VASP 6.6.1 was used with SCAN to calculate the density of states near the Fermi level and change in volume per atom of 14 point defects in crystals that contain platinum. The table gives the results.

| crystal | crystal structure | defect | DOS within 0.4 eV of the Fermi level (states/eV per atom) | change in volume (%) |
|---|---|---|---|---|
| Ti3Pt | Pm-3n | Hf-doped, cell of 32 atoms | 1.06 | 0.97 |
| Co3Ni4Pt | P4/mmm | 25% Cu | 0.85 | 1.37 |
| Co2NiPt | P3m1 | 25% Fe | 0.71 | -2.49 |
| LaPt5 | P6/mmm | 10% Cu | 0.60 | -1.56 |
| BaPt5 | P6/mmm | 25% La, −1.5% biaxial strain in the (0001) plane | 0.58 | 0.07 |
| ZnAlPt6 | P4/mmm | Ge-doped, cell of 32 atoms | 0.56 | 0.44 |
| MnFe2Ni6Pt3 | Pmm2 | 16.7% Li | 0.52 | 0.39 |
| LiPt2Sn | P6_3/mmc | Ni-doped, cell of 32 atoms | 0.46 | -0.68 |
| Al4Ni3Pt | P4/mmm | 16.7% Ag | 0.35 | 4.27 |
| PtSi | Pnma | 25% Cu | 0.26 | -2.29 |
| Ni2PtIrSi4 | Pm | 25% Pd, −1% biaxial strain in the (100) plane | 0.25 | 1.64 |
| HgPt2Se3 | P-3m1 | 25% Au | 0.24 | 1.33 |
| PdPtSi2 | Pmc2_1 | 25% Ge | 0.24 | 2.41 |
| LuPtBi | half-Heusler | 12.5% Ni | 0.06 | -1.20 |

Here the change in volume per atom does not follow the density of states near the Fermi level in any clear pattern. In density of states near the Fermi level, Hf-doped Ti3Pt leads the table with 1.06 states/eV per atom. LuPtBi with 12.5% Ni comes last with 0.06 states/eV per atom.